This table covers 6 crystals that contain oxygen. For each, it gives the effective electron mass and minimum direct gap. We calculated them with AM05 in Elk. A separate relaxation with PBEsol gave the crystal structures used here.

| crystal | structure | electron mass (mₑ) | minimum direct gap (eV) |
|---|---|---|---|
| K2TaBiO6 | Fm-3m | 0.26 | 0.67 |
| MgTiO3 | cubic perovskite | 0.32 | 2.34 |
| Sr3SeO2 | P-3m1 | 0.45 | 1.96 |
| BaSr2O3 | P-3m1 | 0.53 | 2.75 |
| ZrO2 | fluorite | 0.76 | 3.79 |
| HfO2 | fluorite | 0.80 | 3.76 |

ZrO2 has the largest minimum direct gap in the table, 3.79 eV. K2TaBiO6 has the smallest, 0.67 eV. In most cases, a larger effective electron mass comes with a larger minimum direct gap. An exception is Sr3SeO2. Its effective electron mass of 0.45 mₑ is larger than the 0.32 mₑ of MgTiO3. Its minimum direct gap of 1.96 eV is smaller than the 2.34 eV of MgTiO3.